Here 10 sulfur vacancies are compared by their maximum shift of a host atom, outward shift of the neighbours and defect formation energy, each value calculated with PET-OMat-S as implemented in UPET 0.3.1.

| crystal | crystal structure | defect | max. shift of a host atom (Å) | mean outward shift of neighbours (Å) | defect formation energy (eV) |
|---|---|---|---|---|---|
| Cd3SeS2 | P3m1 | S vacancy (site 1 of 2), cell of 53 atoms | 0.92 | −0.2 | 2.71 |
| Cd2SeS | P3m1 | S vacancy (site 3 of 3), cell of 35 atoms | 0.88 | −0.3 | 2.71 |
| Cd6SeS5 | Cm | S vacancy (site 4 of 5), cell of 23 atoms | 0.78 | −0.2 | 2.62 |
| Mg2Pb2Se3S | Cm | S vacancy (next to 3 Mg and 3 Pb), cell of 31 atoms | 0.66 | 0.1 | 2.50 |
| ZrSeS | – | S vacancy, sheet, cell of 35 atoms | 0.43 | 0.4 | 2.38 |
| CuInS2 | P6_3/mmc | S vacancy, cell of 31 atoms | 1.22 | −0.1 | 2.35 |
| ZnS | wurtzite | S vacancy, cell of 35 atoms | 0.63 | −0.2 | 2.00 |
| Cd2HgS3 | P3m1 | S vacancy (site 4 of 6), cell of 35 atoms | 1.34 | −0.2 | 1.94 |
| SnPbSeS | R3m | S vacancy, cell of 27 atoms | 0.19 | 0.0 | 1.91 |
| ZnCdHgS3 | P3m1 | S vacancy (next to 3 Cd and 1 Hg), +2% biaxial strain in the (0001) plane, cell of 23 atoms | 1.57 | −0.2 | 1.69 |

For the S vacancy in ZrSeS the defect formation energy is 2.38 eV, for the S vacancy in CuInS2 it is 2.35 eV, nearly equal. Their outward shift of the neighbours, however, is 0.4 Å and −0.1 Å respectively. No clear connection between defect formation energy and outward shift of the neighbours can be read from these values. The 6 crystals that contain selenium have a mean defect formation energy of 2.47 eV. The others average 2.00 eV. The defects are neutral, and their energies are for atoms exchanged with the pure elements.